### Calculated band gaps for crystals of space group I-4m2

Calculated band gaps of 7 crystals of space group I-4m2. Method MS2, program GPAW 26.7.0. Prior structure relaxation: LDA. The mean atomic mass is not a calculated result. It follows from the formula.

```
crystal    mean atomic mass (u)  band gap (eV)
GeBiSbS4                   75.9          0.000
GeBiSbTe4                 130.5          0.000
GeBiSbSe4                 102.8          0.000
In3AsP2                    80.2          0.806
Ga3AsP2                    57.7          1.674
Al3AsP2                    36.3          1.829
HfTiO4                     48.4          2.753
```

Averaged over the 3 crystals that contain germanium, band gap is 0.000 eV. The remaining crystals average 1.766 eV. On the whole, the larger the band gap, the lower the mean atomic mass. An exception is In3AsP2: its band gap is larger than that of GeBiSbS4 (0.806 eV against 0.000 eV), yet its mean atomic mass is higher (80.2 u against 75.9 u).